### Computed defect formation energy and outward shift of the neighbours of selected lead vacancies

The table below lists the defect formation energy and outward shift of the neighbours of 9 lead vacancies, as calculated with PBE in the unnamed plane-wave code.

```
crystal,crystal structure,defect,defect formation energy (eV),mean outward shift of neighbours (Å)
ScNbPb2O6,Amm2,"Pb vacancy, cell of 29 atoms",4.364,0.256
Ba3HfPb2O9,P4/mmm,"Pb vacancy, cell of 29 atoms",7.506,0.072
SnPbTe2,C2/m,"Pb vacancy, cell of 31 atoms",1.201,-0.002
SiGe2Pb3C6,P31m,"Pb vacancy, cell of 35 atoms",3.564,-0.039
InPt5Pb,P4/mmm,"Pb vacancy, cell of 27 atoms",3.282,-0.046
GePb3C2,P3m1,"Pb vacancy (next to 1 C), cell of 23 atoms",-0.379,-0.066
Ti2CdPb,I4/mmm,"Pb vacancy, cell of 31 atoms",1.592,-0.071
Ge3Pb,P-4m2,"Pb vacancy, cell of 31 atoms",1.760,-0.522
SiGe2Pb,P3m1,"Pb vacancy (next to 4 Ge), cell of 31 atoms",0.621,-0.649
```

- The highest defect formation energy in the table belongs to the Pb vacancy in Ba3HfPb2O9 (7.506 eV), the lowest to the Pb vacancy in GePb3C2 (−0.379 eV).
- A tendency can be seen for the defect formation energy to be higher in those crystals whose outward shift of the neighbours is larger.
- The tendency does not hold for the Pb vacancy in SnPbTe2 and the Pb vacancy in InPt5Pb. With an outward shift of the neighbours of −0.002 Å, the Pb vacancy in SnPbTe2 exceeds the Pb vacancy in InPt5Pb (−0.046 Å) in this respect, but its defect formation energy of 1.201 eV is lower than that of the Pb vacancy in InPt5Pb, which is 3.282 eV.
- The 4 crystals that contain germanium have a mean defect formation energy of 1.391 eV, against 3.589 eV for the remaining entries.